### Crystals with the spinel structure that contain sulfur: band gaps

For 9 crystals with the spinel structure that contain sulfur we calculated the band gaps with LDA in GPAW. The values are set out in the following table. Relaxed structures from PBEsol served as the starting point for these calculations. Mean atomic mass is included for reference. It is set by the formula and is not a calculated quantity.

\begin{tabular}{lrr}
\hline
crystal & band gap (eV) & mean atomic mass (u) \\
\hline
MgSc2S4 & 1.4 & 34.64 \\
Al2HgS4 & 1.3 & 54.68 \\
ZnIn2S4 & 1.1 & 60.47 \\
ZnCo2S4 & 0.5 & 44.50 \\
In2HgS4 & 0.4 & 79.78 \\
Co2CuS4 & 0.0 & 44.24 \\
Ti2CuS4 & 0.0 & 41.07 \\
Co2NiS4 & 0.0 & 43.54 \\
Cr2NiS4 & 0.0 & 41.56 \\
\hline
\end{tabular}

Splitting the table, the 3 crystals that contain cobalt give a mean band gap of 0.2 eV and the others 0.7 eV. In this table there is no clear relationship between mean atomic mass and band gap.

With LDA, calculated band gaps tend to fall below measured values.